# Values of effective electron mass, density, elastic constant C11 and mean nearest-neighbour distance for a set of crystals of space group P-4m2

Below are the effective electron mass, density, elastic constant C11 and mean nearest-neighbour distance of 12 crystals of space group P-4m2. None of these numbers comes from experiment. They were all calculated in CP2K at the LDA level.

| crystal | electron mass (mₑ) | density (g/cm³) | C11 (GPa) | mean nearest-neighbour distance (Å) |
|---|---|---|---|---|
| SiSnS4 | 0.448 | 3.504 | 148.9 | 2.269 |
| InBN2 | 0.189 | 6.526 | 416.1 | 1.768 |
| GaAlN2 | 0.280 | 4.845 | 397.6 | 1.893 |
| GePbC2 | 0.309 | 9.031 | 330.2 | 2.042 |
| Al2SbAs | 0.162 | 4.121 | 120.3 | 2.512 |
| GaAlAs2 | 0.074 | 4.596 | 141.3 | 2.435 |
| SiGeS4 | 0.372 | 3.145 | 178.5 | 2.178 |
| TiSiS4 | 1.105 | 2.748 | 133.6 | 2.194 |
| KYMgN2 | 0.321 | 2.913 | 110.3 | 2.377 |
| GaAlP2 | 0.399 | 3.315 | 169.4 | 2.345 |
| ScInN2 | 0.280 | 5.369 | 245.2 | 2.094 |
| CdHgI4 | 0.193 | 5.921 | 35.4 | 2.794 |

In this set, InBN2 has the highest elastic constant C11: 416.1 GPa. CdHgI4 lies at the other end, with 35.4 GPa. The mean nearest-neighbour distance and the elastic constant C11 tend to move in opposite directions in this table. A crystal with a larger mean nearest-neighbour distance will most often have a lower elastic constant C11. A few may break the pattern. Not every pair follows the trend. For GaAlP2 the mean nearest-neighbour distance is 2.345 Å and the elastic constant C11 is 169.4 GPa. For TiSiS4 they are 2.194 Å and 133.6 GPa. So GaAlP2 has the larger mean nearest-neighbour distance, but its elastic constant C11 is higher. The mean elastic constant C11 is 292.3 GPa for the 4 crystals that contain nitrogen. It is 157.2 GPa for the others in the table.